Listed here are 7 crystals that contain tungsten and their density and minimum optical phonon frequency, each value calculated by UPET 0.3.1 with PET-MAD-S 1.6.

```
crystal	structure	density (g/cm³)	min. optical phonon at Γ (cm⁻¹)
WMoO6	Imma	5.5	-229.3
Al5PtW2	P4/mmm	9.6	-61.5
W3MoSe12	P4	5.8	-43.8
BaW2O6	C2/m	7.3	83.6
TiWGeC	R3m	9.8	96.1
TaW3Si6Ge2	Cm	10.3	108.8
W2MoSi3Ge3	Cm	10.0	149.7
```

A higher minimum optical phonon frequency generally goes with a higher density here, though not in every case. One exception: the minimum optical phonon frequency of W3MoSe12 is higher than that of Al5PtW2, -43.8 cm⁻¹ against -61.5 cm⁻¹, yet its density, 5.8 g/cm³, is lower than 9.6 g/cm³.

Of all entries, TaW3Si6Ge2 has the highest density, 10.3 g/cm³, and WMoO6 the lowest density, 5.5 g/cm³. Density averages 10.0 g/cm³ over the 3 crystals that contain germanium and 7.0 g/cm³ over the remaining ones.

Where the table lists a negative frequency, the mode is imaginary, and the structure is not stable in this form.